# Computed density, band gap and mean nearest-neighbour distance for crystals that contain zinc

For 10 crystals that contain zinc, the density, band gap and mean nearest-neighbour distance were calculated with r2SCAN+SOC using the unnamed code, and the results are given in the table. No calculation is required for the mean atomic mass, which is determined by the formula.

| crystal | density (g/cm³) | band gap (eV) | mean atomic mass (u) | mean nearest-neighbour distance (Å) |
|---|---|---|---|---|
| ZnSiN2 (Pna2_1) | 4.909 | 3.9 | 30.37 | 1.812 |
| ZnInAsTe (R3m) | 5.556 | 0.4 | 95.68 | 2.541 |
| ZnCdTe2 (P-4m2) | 5.654 | 1.1 | 108.25 | 2.708 |
| HfZnCu2Se4 (I-42m) | 6.221 | 1.2 | 85.86 | 2.442 |
| Zn3HgTe4 (P-43m) | 6.254 | 0.8 | 113.39 | 2.678 |
| ZnCdHgSe3 (P3m1) | 6.345 | 0.3 | 102.55 | 2.556 |
| ZnSnN2 (Pna2_1) | 6.540 | 0.5 | 53.03 | 2.049 |
| Zn3GaN (Pm-3m) | 6.571 | 0.0 | 55.97 | 2.239 |
| ZnTe (NiAs type) | 6.743 | 0.0 | 96.49 | 2.875 |
| ZnHg3Te4 (P-43m) | 7.321 | 0.0 | 147.19 | 2.731 |

In most cases, the mean atomic mass is higher where the mean nearest-neighbour distance is larger. One deviation is seen for ZnTe compared with Zn3HgTe4: the mean nearest-neighbour distance is larger for ZnTe (2.875 Å) than for Zn3HgTe4 (2.678 Å), whereas the mean atomic mass of ZnTe (96.49 u) is lower than that of Zn3HgTe4 (113.39 u). The mean nearest-neighbour distance is largest for ZnTe (2.875 Å) and smallest for ZnSiN2 (1.812 Å).